## Crystals that contain cadmium: effective electron mass and effective hole mass

The rows hold 14 crystals that contain cadmium. Their effective electron mass and effective hole mass are calculated values, obtained with GLLB-SC in GPAW. Before these calculations, each structure was relaxed with PBEsol. Mean atomic mass comes from the formula alone, not from the calculations.

```
crystal             electron mass (mₑ)  hole mass (mₑ)  mean atomic mass (u)
CdGePbS4 (I-4)                    1.08             1.0                    74
MgZn2CdS4 (P3m1)                  0.22             0.6                    49
Mg2Cd4SeS5 (P3m1)                 0.21             0.5                    61
TiCdN2 (R-3m)                     1.21             0.4                    47
ZnCd2HgS4 (P3m1)                  0.14             0.4                    77
ZnCd5SeS5 (P2)                    0.16             0.4                    72
ZnCdSeS (P3m1)                    0.14             0.4                    72
Mg3Zn2CdTe6 (P31m)                0.14             0.3                    90
ZnCdSiTe4 (Aem2)                  0.67             0.3                   102
Zn2Cd2Se3S (Fmm2)                 0.12             0.3                    78
MgCd2HgSe4 (Cm)                   0.12             0.3                    96
ZnCdTeSe (Pmm2)                   0.10             0.2                    96
Cd6Te3Se2S (P3m1)                 0.10             0.2                   104
Cd5HgTe5S (Cm)                    0.08             0.2                   119
```

Where the effective hole mass is larger, the effective electron mass is mostly larger too. ZnCd2HgS4 and ZnCdSiTe4 go against this. ZnCd2HgS4 has the larger effective hole mass (0.4 mₑ against 0.3 mₑ) but the smaller effective electron mass (0.14 mₑ against 0.67 mₑ).

At the top for effective electron mass stands TiCdN2, with 1.21 mₑ. At the bottom stands Cd5HgTe5S, with 0.08 mₑ. The crystals that contain selenium, 7 of them, have a mean effective electron mass of 0.14 mₑ. For those that do not, it is 0.51 mₑ.